Crystals of space group Imm2 that contain carbon: calculated lattice parameter a, density of states near the Fermi level and formation energy

For 9 crystals of space group Imm2 that contain carbon, the lattice parameter a, density of states near the Fermi level and formation energy were calculated with VASP 6.6.1 at the rev-vdW-DF2 level. The results are given in the table.

```
crystal     a (Å)  DOS within 0.2 eV of the Fermi level (states/eV per atom)  formation energy (eV/atom)
TiSi2C3      2.79                                                       0.43                      0.2143
GeSn2C2      2.99                                                       0.36                      0.8742
SnC          2.87                                                       0.26                      1.0007
HfSi4Ge2C3   3.15                                                       0.24                      0.1044
TaSi2C3      2.79                                                       0.22                      0.2820
GePb3C2      3.90                                                       0.17                      1.1397
Ge3C2        3.00                                                       0.16                      0.6851
Si3GeC2      3.24                                                       0.13                      0.1044
GeSn3C2      3.80                                                       0.09                      0.6607
```

For the 6 entries that contain germanium, the lattice parameter a averages 3.35 Å. The remaining entries average 2.82 Å. The density of states near the Fermi level and the lattice parameter a are found to change in opposite directions in most cases. GeSn2C2 goes against this: its density of states near the Fermi level is higher than that of TaSi2C3 (0.36 states/eV per atom against 0.22 states/eV per atom), yet its lattice parameter a is larger (2.99 Å against 2.79 Å). A further exception is observed for GePb3C2 and Si3GeC2: the density of states near the Fermi level of GePb3C2 is higher (0.17 states/eV per atom against 0.13 states/eV per atom), but its lattice parameter a is larger than that of Si3GeC2 (3.90 Å against 3.24 Å).